For 16 crystals that contain tantalum, the densities of states near the Fermi level were computed with MS2 using VASP 6.6.1, and the results are collected in the following table. The geometries were taken from an earlier relaxation with r2SCAN. The column of mean atomic mass is given for reference and follows from the formula alone.

```
crystal     structure  DOS within 0.2 eV of the Fermi level (states/eV per atom)  mean atomic mass (u)
TiTaVC3          Imm2                                                       0.37                 52.63
TiTaV2Si4        Pmm2                                                       0.48                 55.38
TiTaSi4          F222                                                       0.25                 56.86
TaVC2           P-6m2                                                       0.56                 63.98
TaNb2CN2         I4mm                                                       0.41                 67.80
TaO2         P4_2/mnm                                                       0.40                 70.98
TaNbC2          P-6m2                                                       0.44                 74.47
TaBe2SbAs4       Pmm2                                                       0.42                 77.55
Ta2MoC3         P-3m1                                                       0.41                 82.31
HfTa2MoC4        Pmm2                                                       0.34                 85.55
TaC             P-62m                                                       0.62                 96.48
Ta3W2C5          C2/m                                                       0.35                 97.06
Ta3VC2           P3m1                                                       0.30                102.97
TaAs            P-62m                                                       0.36                127.94
Ta2Ni          I4/mcm                                                       0.96                140.20
HfTaGe         I4/mmm                                                       0.45                144.02
```

No clear relation between mean atomic mass and density of states near the Fermi level is apparent in this table. The lowest density of states near the Fermi level was calculated for TiTaSi4, 0.25 states/eV per atom, whereas Ta2Ni reaches the highest density of states near the Fermi level in the set, 0.96 states/eV per atom.